Worked example: distance to the site's neighbours, change in volume per atom and maximum gap near the Fermi level of point defects in crystals that contain germanium

The table below lists the distance to the site's neighbours, change in volume per atom and maximum gap near the Fermi level of 9 point defects in crystals that contain germanium, all calculated with LDA in CP2K.

```
crystal     crystal structure                      defect  mean distance to neighbours (Å)  change in volume (%)  max. gap near the Fermi level (eV)
GeBi3SbTe7               P3m1  Se-doped, cell of 36 atoms                             2.88                  −0.8                               0.228
GeBiSbTe4                 R3m   P-doped, cell of 28 atoms                             2.72                  −2.4                               0.306
Ge3TeSeS                 P3m1  Al-doped, cell of 24 atoms                             2.60                  −1.3                               0.246
Si13Ge                    R3m                     2.56% P                             2.32                  −0.6                               0.253
GeSiC2                  P-4m2  In-doped, cell of 32 atoms                             2.13                   2.2                               1.414
SiGe                     P3m1                     4.17% B                             2.11                  −1.7                               0.426
Si3Ge                    P2/m   B-doped, cell of 32 atoms                             2.06                  −2.8                               0.348
GeSn3O8                    P2  Sb-doped, cell of 24 atoms                             2.06                   2.4                               0.885
Si3Ge3N8                  P-6  Sb-doped, cell of 28 atoms                             2.04                   4.2                               1.468
```

Of the crystals in the table, Se-doped GeBi3SbTe7 has the largest distance to the site's neighbours, 2.88 Å, and Sb-doped Si3Ge3N8 the smallest, 2.04 Å. Crystals with a larger maximum gap near the Fermi level mostly have a smaller distance to the site's neighbours. Check In-doped GeSiC2 and B-doped Si3Ge for yourself. In-doped GeSiC2 has the larger maximum gap near the Fermi level (1.414 eV, against 0.348 eV for B-doped Si3Ge), yet its distance to the site's neighbours (2.13 Å) is larger than that of B-doped Si3Ge (2.06 Å).